This table contains 8 crystals of space group Pa-3. Their longitudinal speed of sound and lattice parameter a were computed with SevenNet-0 in SevenNet.

| crystal | longitudinal speed of sound (km/s) | a (Å) |
|---|---|---|
| PtAs2 | 4.05 | 6.059 |
| IrO2 | 5.73 | 4.934 |
| TiO2 | 8.94 | 4.880 |
| NiAs2 | 4.50 | 5.791 |
| RuO2 | 7.13 | 4.898 |
| PdTe2 | 3.13 | 6.691 |
| PdSe2 | 3.33 | 6.242 |
| PdAs2 | 4.15 | 6.096 |

In most cases, the longitudinal speed of sound is lower where the lattice parameter a is larger. An exception is formed by PdAs2 and PtAs2: PdAs2 has the larger lattice parameter a (6.096 Å against 6.059 Å), yet its longitudinal speed of sound is higher (4.15 km/s against 4.05 km/s).